### Ionisation energy, electron affinity and minimum direct gap across a set of films with (010) faces

What follows is a table of 6 films with (010) faces together with their ionisation energy, electron affinity and minimum direct gap. The values are not measured but calculated, using PBE+D4 as implemented in CP2K 2026.2. It should be said that the structures were not relaxed in these calculations but had been relaxed beforehand with PBE.

| crystal | crystal structure | film | ionisation energy (eV) | electron affinity (eV) | minimum direct gap (eV) |
|---|---|---|---|---|---|
| Al4SbAsP2(010) | Cm | 10.1 Å | 5.32 | 4.61 | 0.91 |
| GaCuAsCl(010) | Cc | 7.9 Å | 4.80 | 3.62 | 1.26 |
| BaS2(010) | C2/c | 9.6 Å | 4.41 | 2.73 | 1.71 |
| Al4InAs2P3(010) | Cm | 4.0 Å | 5.91 | 3.83 | 2.20 |
| ZnCdHg2S4(010) | Cm | 6.2 Å | 5.82 | 4.45 | 1.38 |
| BiSbO4(010) | Cmmm | 11.2 Å | 6.09 | 5.35 | 1.10 |

Of the crystals listed, Al4InAs2P3(010) has the largest minimum direct gap, 2.20 eV, and Al4SbAsP2(010) the smallest, at 0.91 eV. Comparing the electron affinity with the minimum direct gap, one finds that a larger electron affinity goes with a smaller minimum direct gap in most of the table. Compare Al4InAs2P3(010) and GaCuAsCl(010). Although the electron affinity of Al4InAs2P3(010) is larger (3.83 eV against 3.62 eV), its minimum direct gap (2.20 eV) is larger than the 1.26 eV of GaCuAsCl(010).